**Density of states near the Fermi level, change in volume per atom and distance to the site's neighbours of point defects in crystals that contain tin**

We begin with a table of 13 point defects in crystals that contain tin and their density of states near the Fermi level, change in volume per atom and distance to the site's neighbours. The values come from calculations with rev-vdW-DF2, carried out in VASP.

```
crystal     crystal structure                      defect  DOS within 0.4 eV of the Fermi level (states/eV per atom)  change in volume (%)  mean distance to neighbours (Å)
CuSn3O4                  P4mm  Ga-doped, cell of 32 atoms                                                        0.1                  -0.5                            1.908
WSnO5                    Pmma                        5% H                                                        0.2                   2.4                            2.041
CuSn5O6                  P4mm                      10% Ga                                                        0.2                  -2.0                            2.058
SnO                    P4/nmm  In-doped, cell of 32 atoms                                                        0.1                  -1.5                            2.347
NbSnS4                   P3m1  Al-doped, cell of 24 atoms                                                        0.2                   1.1                            2.453
NbSnSe2S2                P3m1  Ta-doped, cell of 24 atoms                                                        0.4                   0.2                            2.566
GeSnSe4                 P-3m1  Ga-doped, cell of 24 atoms                                                        0.5                  -3.8                            2.627
GeSnPbC                   R3m                      25% Ga                                                        0.2                  -0.5                            2.641
Sn                    diamond                    12.5% Al                                                        0.4                  -4.4                            2.713
Pt2SnSe6                P-3m1                    12.5% In                                                        0.2                   1.3                            2.734
MoSnSe4                 P-6m2  Sb-doped, cell of 24 atoms                                                        0.4                   0.6                            2.787
SnTeS                    P3m1  Sb-doped, cell of 24 atoms                                                        0.5                   1.8                            2.866
Cd2Sn2Se3S                 Pm                      25% Ga                                                        0.2                  -0.5                            2.869
```

The distance to the site's neighbours and the change in volume per atom seem to vary independently of each other in this table. Among the crystals in the table, WSnO5 with 5% H has the largest change in volume per atom (2.4 %), and Sn with 12.5% Al has the smallest change in volume per atom (-4.4 %).